This table reports calculated maximum atomic spin moment, density of states near the Fermi level and work function for 7 films with (11-20) faces. The calculations used PBE in CP2K. Structural relaxation preceded the calculations and was carried out with PBEsol.

\begin{tabular}{lrrrrr}
\hline
crystal & crystal structure & film & max. spin moment of an atom (μB) & DOS within 0.2 eV of the Fermi level (states/eV per atom) & work function (eV) \\
\hline
Co3Ge2(11-20) & P-6m2 & 3.9 Å & 1.291 & 1.26 & 4.624 \\
NiCu(11-20) & WC type & 6.2 Å & 0.636 & 1.05 & 4.576 \\
FePt(11-20) & R-3m & 5.4 Å & 3.222 & 0.91 & 4.516 \\
CoNiCu(11-20) & P3m1 & 6.2 Å & 2.006 & 1.05 & 4.471 \\
CrSb(11-20) & NiAs type & 7.9 Å & 3.830 & 0.53 & 4.395 \\
TiCrSb2(11-20) & P-3m1 & 8.1 Å & 3.846 & 0.61 & 4.281 \\
SrMn2As2(11-20) & P-3m1 & 4.0 Å & 3.532 & 0.67 & 3.385 \\
\hline
\end{tabular}

In most cases, the maximum atomic spin moment is smaller where the density of states near the Fermi level is higher. Co3Ge2(11-20) and NiCu(11-20) depart from this tendency. Co3Ge2(11-20) has the higher density of states near the Fermi level (1.26 states/eV per atom against 1.05 states/eV per atom), yet its maximum atomic spin moment (1.291 μB) is larger than that of NiCu(11-20) (0.636 μB). The maximum atomic spin moment ranges from 0.636 μB for NiCu(11-20) to 3.846 μB for TiCrSb2(11-20).